Calculated volume per atom and formation energy of crystals that contain osmium

Here we look at 16 crystals that contain osmium. Their volume per atom and formation energy, given in the table, come from calculations with PBE carried out in CP2K 2026.2. Unlike the other columns, the mean atomic mass needs no calculation of this kind, since it follows from the formula.

```
crystal    structure  volume per atom (Å³)  mean atomic mass (u)  formation energy (eV/atom)
Os4GeSn3          R3                17.486                 148.7                       0.568
Os2P2NCl          Pc                14.196                  82.0                       0.108
YMgScOs        F-43m                20.465                  87.1                      −0.120
Na2OsSe4       P-62m                22.836                  78.9                      −0.314
Lu3ScOs8        P3m1                17.238                 174.3                      −0.346
NbAlOs2      Heusler                14.981                 125.1                      −0.420
VAlOs2       Heusler                13.620                 114.6                      −0.435
TaAlOs2      Heusler                14.925                 147.1                      −0.518
SrCaOsH6       F-43m                11.549                  36.0                      −0.577
RbOs2O6        Fd-3m                14.700                  62.4                      −1.278
TaOsSb2O8        I-4                13.330                  61.9                      −1.376
LiMgOs2O6        R32                10.373                  50.8                      −1.446
MgOsO3          R-3c                10.628                  52.5                      −1.492
CrOsW2O12       Imm2                13.351                  50.1                      −1.690
Ba2CdOsO6      Fm-3m                15.058                  67.3                      −1.873
Ba2CaOsO6      Fm-3m                15.153                  60.1                      −2.324
```

The volume per atom ranges from 10.373 Å³ for LiMgOs2O6 up to 22.836 Å³ for Na2OsSe4. If we order the crystals by volume per atom, the mean atomic mass mostly increases along the list, so a larger volume per atom tends to come with a higher mean atomic mass. A case that runs against it is Ba2CaOsO6, whose volume per atom of 15.153 Å³ exceeds the 13.620 Å³ of VAlOs2, while its mean atomic mass of 60.1 u is lower than the value for VAlOs2, 114.6 u. The crystals NbAlOs2 and Ba2CdOsO6 have nearly the same volume per atom, 14.981 Å³ and 15.058 Å³, yet their mean atomic mass differs clearly: 125.1 u against 67.3 u. Averaging the volume per atom over the 7 crystals that contain oxygen gives 13.228 Å³, compared with 16.366 Å³ for the rest. No steady trend in the volume per atom appears in the series VAlOs2 13.620 Å³, NbAlOs2 14.981 Å³, TaAlOs2 14.925 Å³, even though only one element descends its group of the periodic table. The calculations use PBE, which usually gives slightly larger volumes than measured and therefore slightly lower densities.